# Computed density and lattice parameter a of crystals of space group R3m that contain carbon

The following table covers 12 crystals of space group R3m that contain carbon and gives their density and lattice parameter a as calculated with r2SCAN+rVV10 in VASP 6.6.1. The calculations do not produce the mean atomic mass. The formula determines it.

```
crystal   mean atomic mass (u)  density (g/cm³)  a (Å)
Si2GeC2                  30.56              4.0   2.89
Si7Ge2C5                 28.71              3.6   3.03
Si7GeC6                  24.38              3.4   3.05
NbVBC                    41.67              6.6   3.10
PtSiSnC                  88.47              9.7   3.11
Ta4Nb3C7                 77.61             11.6   3.16
GeSn2C2                  66.81              6.5   3.16
ZrCrCN                   42.31              6.5   3.19
ZrTaCN                   74.55             10.6   3.20
SiSnC2                   42.70              5.2   3.31
TaGaC2                   68.67              8.5   3.40
SiPbTeC                  93.72              5.8   3.81
```

The lattice parameter a and the mean atomic mass mostly increase together across the table. The trend fails for SiSnC2 against PtSiSnC: SiSnC2 leads in lattice parameter a (3.31 Å against 3.11 Å), but its mean atomic mass is lower (42.70 u against 88.47 u). SiPbTeC has the largest lattice parameter a in the table, at 3.81 Å, and Si2GeC2 the smallest, at 2.89 Å.